In the table below, 13 crystals that contain indium are listed together with their band gaps, which were calculated with PBE+D3(BJ) using Quantum ESPRESSO. All calculations were performed on structures previously relaxed with PBEsol. The values of the mean atomic mass follow directly from the chemical formula and are not calculated results.

| crystal | band gap (eV) | mean atomic mass (u) |
|---|---|---|
| InSbTe4 (Cmmm) | 0.000 | 124 |
| Ga3In2Sb5 (R3m) | 0.000 | 105 |
| AlIn2Sb2As (P3m1) | 0.000 | 96 |
| In5As4P (I-4m2) | 0.000 | 90 |
| GaIn4As5 (Cm) | 0.000 | 90 |
| GaInAsP (Pmn2_1) | 0.537 | 73 |
| Al2InAs3 (P3m1) | 0.870 | 66 |
| AlIn3O6 (R3) | 1.832 | 47 |
| In2Ge2O7 (C2/m) | 2.086 | 44 |
| Zn3AlInO6 (R3m) | 0.386 | 39 |
| AlGa2InO6 (R3) | 2.763 | 38 |
| AlGa2InO6 (Cm) | 2.415 | 38 |
| Al2InN3 (Cm) | 1.705 | 35 |

For the 5 crystals that contain oxygen, the mean band gap is 1.896 eV. For the remaining crystals it is 0.389 eV. As a rule, the crystals with the larger band gap are those with the lower mean atomic mass. This does not hold for Al2InAs3 and Zn3AlInO6. The band gap of Al2InAs3 is larger (0.870 eV against 0.386 eV), but its mean atomic mass is higher (66 u against 39 u).